The table lists substitution energy and maximum gap near the Fermi level for 17 point defects in crystals that contain selenium, calculated with PBE+D3(BJ) in VASP.

| crystal | crystal structure | defect | substitution energy (eV) | max. gap near the Fermi level (eV) |
|---|---|---|---|---|
| WSnSeS3 | P3m1 | Br-doped, cell of 24 atoms | 0.968 | 0.219 |
| Se | P3_121 | I-doped, cell of 27 atoms | 0.652 | 0.220 |
| SnSeS | P3m1 | As-doped, cell of 27 atoms | 1.558 | 0.245 |
| GaIn3TeSe3 | P3m1 | S-doped, cell of 32 atoms | −0.185 | 0.284 |
| GaInSeS | R3m | Pb-doped, cell of 28 atoms | 1.499 | 0.307 |
| Ga3InSe4 | P3m1 | Si-doped, cell of 32 atoms | 1.604 | 0.320 |
| Ga2TeSe | P-6m2 | S-doped, cell of 32 atoms | −0.852 | 0.358 |
| Sn2SeS3 | P3m1 | Ga-doped, cell of 36 atoms | 0.887 | 0.435 |
| Hf4SeS7 | P3m1 | As-doped, cell of 36 atoms | 2.903 | 0.483 |
| W3MoSe4S4 | P-6m2 | Cl-doped, cell of 36 atoms | 0.723 | 0.488 |
| MoSeS | P-6m2 | Al-doped, cell of 24 atoms | 2.829 | 0.564 |
| Ga4Se3S | P3m1 | Sb-doped, cell of 32 atoms | 2.137 | 0.569 |
| Al4Te2SeS | P3m1 | Sn-doped, cell of 32 atoms | 1.251 | 0.615 |
| WMoSe3S | Cm | Sb-doped, cell of 24 atoms | 2.558 | 0.623 |
| Ga3Te2Se | C2/m | Cd-doped, cell of 36 atoms | 0.684 | 0.664 |
| Sn4Se3S5 | Cm | I-doped, cell of 24 atoms | −0.125 | 0.690 |
| W4Se7S | P3m1 | V-doped, cell of 36 atoms | −0.298 | 0.715 |

Across these crystals, the substitution energy says little about the maximum gap near the Fermi level. For the 3 entries that contain indium, the mean maximum gap near the Fermi level comes to 0.304 eV, compared with 0.492 eV for the rest. The largest maximum gap near the Fermi level belongs to V-doped W4Se7S (0.715 eV), the smallest to Br-doped WSnSeS3 (0.219 eV).

These defects carry no charge, and their energies assume atoms exchanged with the pure elements.